## Effective electron mass and minimum direct gap across a set of crystals that contain hafnium

Calculated values of effective electron mass and minimum direct gap for 6 crystals that contain hafnium are collected in the table. The calculations used SCAN in GPAW 26.7.0. All structures come from an earlier relaxation with PBE, a different method. Unlike the other columns, the mean atomic mass comes from the formula, not from the calculations.

```
crystal,structure,mean atomic mass (u),electron mass (mₑ),minimum direct gap (eV)
HfGeO4,P-4m2,53,0.3,1.357
HfGeO4,Cmmm,53,0.3,1.952
HfSiO4,Cmmm,45,0.5,2.398
HfSnO4,Cmmm,60,0.3,2.737
SrHfO3,cubic perovskite,63,0.5,4.558
Rb2HfF6,P-3m1,51,0.6,7.861
```

On the whole, the crystals with a larger minimum direct gap are also those with a larger effective electron mass, with some exceptions. Against the trend, the effective electron mass of HfSnO4 (0.3 mₑ) is smaller than that of HfSiO4 (0.5 mₑ), even though the minimum direct gap of HfSnO4 is larger, 2.737 eV against 2.398 eV. Replacing one element by the next heavier member of its group, as in HfSiO4 2.398 eV, HfGeO4 (Cmmm) 1.952 eV, HfSnO4 2.737 eV, does not move the minimum direct gap steadily one way.